The following values of band gap and density for 11 crystals of space group Cm that contain selenium are calculated, not measured. The calculations used r2SCAN as implemented in the unnamed code.

| crystal | band gap (eV) | density (g/cm³) |
|---|---|---|
| Mg5CdSe6 | 2.8 | 3.7 |
| Zn5Se2S3 | 2.2 | 4.6 |
| Zn4Cd2Se3S3 | 1.6 | 4.9 |
| ScZnCuSe3 | 1.4 | 4.8 |
| ZnCd2HgSe4 | 0.7 | 6.1 |
| ZnCdTeSe | 0.7 | 5.6 |
| ZnGaCuSe3 | 0.4 | 5.4 |
| InCdAgSe3 | 0.2 | 5.6 |
| Hg2SeS | 0.0 | 7.7 |
| Ge4TeSe2S5 | 0.0 | 4.7 |
| ZnCdHg4Se6 | 0.0 | 7.1 |

The highest density here belongs to Hg2SeS (7.7 g/cm³), and the lowest to Mg5CdSe6 (3.7 g/cm³). There is a broad tendency for the band gap to fall as the density rises, with some exceptions. ZnCd2HgSe4 does not follow this pattern: its density is higher than that of Ge4TeSe2S5 (6.1 g/cm³ against 4.7 g/cm³), yet its band gap is larger (0.7 eV against 0.0 eV). The 3 crystals that contain mercury have a mean density of 7.0 g/cm³. For the remainder the mean is 4.9 g/cm³.